Crystals of three elements: Debye temperature, band gap and elastic constant C44

Listed below are 8 crystals of three elements together with their Debye temperature, band gap and elastic constant C44, each obtained from a PBEsol+U calculation in VASP.

```
crystal         structure  elastic Debye temperature (K)  band gap (eV)  C44 (GPa)
ScNiBi       half-Heusler                            314           0.00      53.51
ScNiP        half-Heusler                            524           0.30      76.58
Zn2TeSe              P3m1                            243           0.80      21.13
TiSiO4              I-4m2                            754           2.57      84.54
HfPbO3   cubic perovskite                            413           2.38      72.34
HgZnTe2             P-4m2                            171           0.18      25.28
Cd2SeO              P-4m2                            180           0.00      14.16
ScNiSb       half-Heusler                            401           0.00      65.92
```

The highest Debye temperature in the table belongs to TiSiO4 (754 K). The lowest Debye temperature belongs to HgZnTe2 (171 K). There is a general tendency for the Debye temperature to be higher where the elastic constant C44 is higher, although the pattern is not strict. One departure from the trend involves HgZnTe2 and Zn2TeSe. The elastic constant C44 is 25.28 GPa for HgZnTe2 and 21.13 GPa for Zn2TeSe, whereas the Debye temperature is 171 K and 243 K respectively, so the Debye temperature of HgZnTe2 is lower despite its higher elastic constant C44.